### Computed effective hole mass, formation energy and band gap, crystals that contain tellurium

The table lists the effective hole mass, formation energy and band gap of 9 crystals that contain tellurium, calculated with PBE+D3 in CP2K.

```
crystal          structure  hole mass (mₑ)  formation energy (eV/atom)  band gap (eV)
GaTe                 P-6m2           0.130                     -0.3892          0.364
Bi3SbTe3Se3             Cm           0.145                     -0.2677          0.297
Zn4Te3Se             P-4m2           0.191                     -0.4858          1.031
LiIn2AgTe4             I-4           0.211                     -0.5543          0.779
Zn4TeSe2S             P3m1           0.250                     -0.6687          0.384
MgCdTeSe        I2_12_12_1           0.273                     -0.7885          1.159
Li2HgSiTe4           I-42m           0.293                     -0.4454          0.832
Ba3Zn3AsPTeO14          P3           3.893                     -1.9917          2.216
Ba3Zn3As2TeO14        P321           3.941                     -1.8034          2.055
```

No crystal in the table exceeds the band gap of Ba3Zn3AsPTeO14, 2.216 eV, and none falls below that of Bi3SbTe3Se3, 0.297 eV. Crystals with higher formation energies mostly have smaller band gaps. Zn4Te3Se and Zn4TeSe2S go against this. Zn4Te3Se has the higher formation energy (-0.4858 eV/atom against -0.6687 eV/atom), yet its band gap, 1.031 eV, is larger than that of Zn4TeSe2S, 0.384 eV. Splitting the table by whether the crystals contain zinc gives a mean band gap of 1.421 eV for those 4 and 0.686 eV for the others.